Using UPET 0.3.1 at the PET-OMat-S level, we computed the volume per atom, Debye temperature and lattice parameter c of 17 crystals of space group R3c that contain oxygen. The table collects these results. The column with the mean atomic mass comes straight from the formula, not from the calculations.

| crystal | volume per atom (Å³) | elastic Debye temperature (K) | mean atomic mass (u) | c (Å) |
|---|---|---|---|---|
| MgSiO3 | 8.6 | 953 | 20.1 | 12.5289 |
| ZnSiO3 | 8.7 | 806 | 28.3 | 12.5067 |
| CrCoO3 | 9.4 | 713 | 31.8 | 13.3931 |
| TiAlO3 | 9.8 | 714 | 24.6 | 13.3153 |
| ScAlO3 | 10.0 | 760 | 24.0 | 13.3234 |
| MnGeO3 | 10.4 | 609 | 35.1 | 13.2024 |
| MgTiO3 | 10.5 | 671 | 24.0 | 13.9261 |
| CrRuO3 | 10.6 | 487 | 40.2 | 13.9719 |
| LiTaO3 | 10.8 | 511 | 47.2 | 13.9334 |
| LiNbO3 | 11.1 | 524 | 29.6 | 14.1414 |
| MnPtO3 | 11.5 | 380 | 59.6 | 13.8109 |
| CoSnO3 | 11.7 | 493 | 45.1 | 14.1673 |
| TiInO3 | 12.0 | 427 | 42.1 | 13.7808 |
| MnSnO3 | 12.3 | 493 | 44.3 | 14.2863 |
| RuBiO3 | 12.4 | 343 | 71.6 | 12.7224 |
| ZrMnO3 | 12.5 | 510 | 38.8 | 14.6038 |
| NaNbO3 | 12.6 | 456 | 32.8 | 14.0360 |

Crystals with a larger volume per atom mostly have a lower Debye temperature, although this is a tendency rather than a strict rule. A counterexample is found in ZrMnO3 and MnPtO3: 12.5 Å³ against 11.5 Å³ in volume per atom, so ZrMnO3 has the larger volume per atom, but 510 K against 380 K in Debye temperature, so its Debye temperature is higher.